### Mean nearest-neighbour distance and density for a set of crystals of space group P6_3/mmc

Listed below are 7 crystals of space group P6_3/mmc together with their mean nearest-neighbour distance and density, as calculated in VASP 6.6.1 at the r2SCAN level.

```
crystal,mean nearest-neighbour distance (Å),density (g/cm³)
CaMnO3,2.03,4.295
Rh5B4,2.12,9.543
HfOs2,2.69,18.772
V2Cu3Sb4,2.62,7.833
AlCuSe2,2.33,4.702
HfMo2N3,2.20,10.799
HfPd3,2.79,13.118
```

As a general trend, a crystal with a larger mean nearest-neighbour distance tends to have a higher density too. One case running against this is V2Cu3Sb4, whose mean nearest-neighbour distance (2.62 Å) exceeds that of HfMo2N3 (2.20 Å) while its density (7.833 g/cm³) is lower than that of HfMo2N3 (10.799 g/cm³). Another counter-example is given by AlCuSe2 and Rh5B4. Although AlCuSe2 has a larger mean nearest-neighbour distance (2.33 Å, against 2.12 Å for Rh5B4), its density of 4.702 g/cm³ is lower than the 9.543 g/cm³ found for Rh5B4. Of the crystals listed, HfPd3 has the largest mean nearest-neighbour distance (2.79 Å) and CaMnO3 the smallest (2.03 Å).